## Crystals that contain chlorine: basal-plane thermal expansion coefficient at 300 K, heat capacity at 300 K, band gap and refractive index

We begin with a table of 7 crystals that contain chlorine and their basal-plane thermal expansion coefficient at 300 K, heat capacity at 300 K, band gap and refractive index. The values come from calculations with PBEsol, carried out in VASP. Band gaps calculated with PBEsol are usually smaller than measured ones.

| crystal | structure | basal-plane thermal expansion coefficient at 300 K (×10⁻⁶/K) | isobaric heat capacity at 300 K (J/(K·mol of atoms)) | band gap (eV) | long-wavelength refractive index |
|---|---|---|---|---|---|
| Ca2PCl | R-3m | 19 | 24.1 | 1.33 | 2.4 |
| K2PdCl4 | P4/mmm | 35 | 25.0 | 1.50 | 1.7 |
| Sr2NCl | R-3m | 15 | 23.7 | 1.77 | 2.2 |
| Ca2NCl | R-3m | 14 | 22.6 | 2.24 | 2.2 |
| PbClF | P4/nmm | 30 | 25.3 | 3.35 | 2.2 |
| BaClF | P4/nmm | 26 | 24.5 | 5.22 | 1.8 |
| SrClF | P4/nmm | 26 | 24.1 | 5.73 | 1.7 |

- Crystals with a higher heat capacity at 300 K tend to have a larger basal-plane thermal expansion coefficient at 300 K as well.
- PbClF and K2PdCl4 are one example that goes against this tendency. PbClF has the higher heat capacity at 300 K (25.3 J/(K·mol of atoms) against 25.0 J/(K·mol of atoms)), but its basal-plane thermal expansion coefficient at 300 K is smaller: 30 ×10⁻⁶/K against 35 ×10⁻⁶/K.
- Of all the crystals listed, PbClF has the highest heat capacity at 300 K, at 25.3 J/(K·mol of atoms). The lowest heat capacity at 300 K belongs to Ca2NCl, at 22.6 J/(K·mol of atoms).